### Table of crystals of space group C2/m that contain oxygen with band gaps

The following table holds band gaps of 7 crystals of space group C2/m that contain oxygen, as computed with vdW-DF-C09 in SIESTA 5.4.2. The structures come from an earlier relaxation with PBEsol, a different method from the one used here. The mean atomic mass follows from the formula of each crystal and is no output of the calculations.

```
crystal     band gap (eV)  mean atomic mass (u)
KNbO3               3.420                  36.0
Li3Al2GaO6          5.184                  20.0
AlInCu2O4           0.956                  41.6
Bi4PClO4            0.230                  96.6
V2CdO6              2.197                  34.5
La2AlFeO6           0.409                  45.7
Mg2ZnO3             2.834                  27.0
```

The mean atomic mass and the band gap tend to move in opposite directions: a higher mean atomic mass usually comes with a smaller band gap. Compare KNbO3 with V2CdO6: the mean atomic mass of KNbO3 is higher (36.0 u against 34.5 u), and still its band gap is larger, at 3.420 eV against 2.197 eV. The band gap spans from 0.230 eV for Bi4PClO4 to 5.184 eV for Li3Al2GaO6.